## Maximum gap near the Fermi level and maximum atomic spin moment of point defects in crystals that contain indium from calculation

The table lists the maximum gap near the Fermi level and maximum atomic spin moment of 9 point defects in crystals that contain indium, calculated with mBJ in VASP. Structural relaxation had been carried out with r2SCAN before the present calculations.

```
crystal     crystal structure                                                defect  max. gap near the Fermi level (eV)  max. spin moment of an atom (μB)
AlInAs2                   R3m  As vacancy (next to 3 Al and 1 In), cell of 27 atoms                                0.67                             0.042
InAgS2                  I-42d                   In-on-Ag antisite, cell of 32 atoms                                0.90                             0.000
AlIn3P4                 P-43m                      P interstitial, cell of 33 atoms                                0.95                             0.281
Sc2AlIn3N6                 Pm            Sc vacancy (site 1 of 2), cell of 23 atoms                                1.16                             0.508
ScInN2                   P2/m                             C-doped, cell of 24 atoms                                1.23                             0.322
InBO3                    R-3c                           B vacancy, cell of 39 atoms                                1.44                             0.914
KInTe2                 I4/mcm                    K-on-In antisite, cell of 32 atoms                                1.48                             0.192
Cs2InAgF6               Fm-3m                                               16.7% O                                2.48                             0.444
In2Ge2O7                 C2/m                             N-doped, cell of 33 atoms                                3.96                             0.625
```

The maximum atomic spin moment spans from 0.000 μB for the In-on-Ag antisite in InAgS2 to 0.914 μB for the B vacancy in InBO3. A larger maximum gap near the Fermi level is, in most cases, accompanied by a larger maximum atomic spin moment. Compared with the Sc vacancy in Sc2AlIn3N6, the K-on-In antisite in KInTe2 has a larger maximum gap near the Fermi level (1.48 eV against 1.16 eV) but a smaller maximum atomic spin moment (0.192 μB against 0.508 μB), contrary to the trend. The comparison of Cs2InAgF6 with 16.7% O with the B vacancy in InBO3 gives another counterexample. Of the two, Cs2InAgF6 with 16.7% O has the larger maximum gap near the Fermi level, 2.48 eV against 1.44 eV. Its maximum atomic spin moment, however, is smaller than that of the B vacancy in InBO3, 0.444 μB against 0.914 μB.